For 18 crystals of space group R-3m that contain platinum, the density and mean nearest-neighbour distance were calculated with EAM, using LAMMPS. The results are gathered in the table below. Unlike the other columns, the mean atomic mass does not come from the calculations but from the formula of each crystal.

```
crystal     mean atomic mass (u)  density (g/cm³)  mean nearest-neighbour distance (Å)
AlCo4Ni2Pt                  71.9             10.1                                2.468
FeNi6Pt                     75.4             11.2                                2.471
Co2Ni4Pt                    78.2             11.2                                2.497
TiPt                       121.5             12.6                                2.821
CoPd6Pt                    111.6             12.6                                2.644
CoNi2Pt                     92.8             13.0                                2.507
NiCu2Pt                     95.2             13.1                                2.528
Ni3Pt                       92.8             13.1                                2.497
Ni2PdPt                    104.7             13.5                                2.601
Zr2FePt3                   137.3             13.6                                2.744
Pd4Pt                      124.2             14.0                                2.744
Cu3Pt2                     116.2             14.7                                2.582
FePt                       125.5             15.9                                2.566
CoCuPt2                    128.2             16.5                                2.611
FeCo2Pt4                   136.3             17.2                                2.609
Au4Pt                      196.6             19.7                                2.826
Au5Pt3                     196.3             20.1                                2.831
AuPt4                      195.5             20.9                                2.762
```

The mean nearest-neighbour distance of Au5Pt3, 2.831 Å, is the largest in the table, while that of AlCo4Ni2Pt, 2.468 Å, is the smallest. There is a tendency in the table for the mean nearest-neighbour distance to be larger where the mean atomic mass is higher. FePt and CoPd6Pt are one example that goes against this tendency. FePt has the higher mean atomic mass (125.5 u against 111.6 u), but its mean nearest-neighbour distance is smaller: 2.566 Å against 2.644 Å.